I ran PET-OMAD-S calculations in UPET for 16 films that contain carbon. The table gives their surface energy and mean nearest-neighbour distance.

```
crystal            crystal structure    film  surface energy (J/m²)  mean nearest-neighbour distance (Å)
TaNb2C3(10-10)                 P-3m1   5.4 Å                  3.490                                 2.06
Ta5NbC3N3(010)                  Amm2   9.1 Å                  3.407                                 2.05
NbC(110)                   rock salt  11.0 Å                  3.190                                 2.16
Ta3CN2(010)                     Amm2  18.3 Å                  3.181                                 2.07
Nb4C3(11-20)                    R-3m   4.7 Å                  3.171                                 2.08
Nb3VC2(11-20)                   P3m1   4.6 Å                  3.022                                 2.05
V3Al2WC2(11-20)                 P3m1   4.4 Å                  2.930                                 2.13
Nb2CN(11-20)                    R-3m   7.8 Å                  2.876                                 2.12
ZrWC2(11-20)                   P-6m2   7.6 Å                  2.679                                 2.12
ZrTi2C(11-20)               P6_3/mmc   6.1 Å                  2.393                                 2.26
TiSi3C4(11-20)                  P3m1   7.8 Å                  2.311                                 1.85
WSiC2(11-20)                     R3m   9.3 Å                  2.224                                 1.89
HfC(110)                 zinc blende   3.5 Å                  1.959                                 2.05
ZrSiC2(11-20)                   P3m1   8.3 Å                  1.168                                 1.98
Si4Ge2SnC3(11-20)               P3m1   5.2 Å                  0.994                                 1.97
Si3Ge2C(11-20)                  P3m1   5.5 Å                  0.848                                 2.14
```

The largest mean nearest-neighbour distance belongs to ZrTi2C(11-20), with 2.26 Å. The smallest belongs to TiSi3C4(11-20), with 1.85 Å. Surface energy and mean nearest-neighbour distance don't seem to be related here in any clear way.